Table of band gaps for crystals of space group Cm

The table below lists the band gaps of 10 crystals of space group Cm, as I calculated them with PBEsol+D3(BJ) in SIESTA. I had relaxed the crystal structures with PBE before these calculations. Unlike the other columns, the mean atomic mass comes from the formula, not from the calculations.

| crystal | band gap (eV) | mean atomic mass (u) |
|---|---|---|
| CsLiH4SO5 | 4.4 | 21.33 |
| Na4SiGeO6 | 3.2 | 24.06 |
| CsCuH4SO5 | 2.6 | 26.05 |
| Al3GaAs3P | 1.4 | 50.80 |
| AlGa2In3P6 | 0.8 | 58.06 |
| AlGa2In3N6 | 0.6 | 49.58 |
| GaIn3N4 | 0.0 | 58.78 |
| AlGa2In3As6 | 0.0 | 80.03 |
| Ga4P3N | 0.0 | 48.23 |
| AlGa2In3Sb6 | 0.0 | 103.45 |

In the series AlGa2In3N6 0.6 eV, AlGa2In3P6 0.8 eV, AlGa2In3As6 0.0 eV, AlGa2In3Sb6 0.0 eV, only one element changes, but the band gap neither rises nor falls all the way. The mean atomic mass and the band gap tend to move in opposite directions, with some exceptions.

One deviation concerns AlGa2In3P6 and Ga4P3N: with 58.06 u against 48.23 u, AlGa2In3P6 has the higher mean atomic mass, yet its band gap, 0.8 eV, is larger than the 0.0 eV of Ga4P3N. The 3 crystals that contain oxygen have a mean band gap of 3.4 eV, the others one of 0.4 eV.